## Density, volume per atom and formation energy for a set of crystals that contain copper

The table below lists the density, volume per atom and formation energy of 9 crystals that contain copper, as calculated with PBEsol in VASP.

| crystal | density (g/cm³) | volume per atom (Å³) | formation energy (eV/atom) |
|---|---|---|---|
| Ni2Cu3 (R-3m) | 9.38 | 10.91 | 0.0112 |
| Fe3Cu (Cmmm) | 8.67 | 11.07 | 0.1490 |
| MnCu5 (Cmmm) | 8.80 | 11.72 | 0.0860 |
| ZrZn2Cu3 (P-3m1) | 8.12 | 14.07 | -0.1261 |
| Cu2PbO2 (I4_1/amd) | 8.28 | 14.70 | -0.6423 |
| InCuAgPd3 (P3m1) | 11.03 | 15.19 | -0.2787 |
| Al12CuAgIr2 (P3m1) | 5.65 | 16.15 | -0.2731 |
| Al6Cu2Pt (P-3m1) | 5.52 | 16.19 | -0.4160 |
| KEuCu5Pd5 (Cmm2) | 8.71 | 16.53 | -0.1650 |

Of the crystals listed, KEuCu5Pd5 has the largest volume per atom (16.53 Å³), while Ni2Cu3 has the smallest volume per atom (10.91 Å³). On the whole, a larger volume per atom is accompanied by a lower formation energy, though some exceptions occur. Exceptions do occur. For KEuCu5Pd5, a volume per atom of 16.53 Å³ is found together with a formation energy of -0.1650 eV/atom, and for Cu2PbO2, a volume per atom of 14.70 Å³ together with a formation energy of -0.6423 eV/atom. Thus KEuCu5Pd5 has the larger volume per atom, but its formation energy is higher.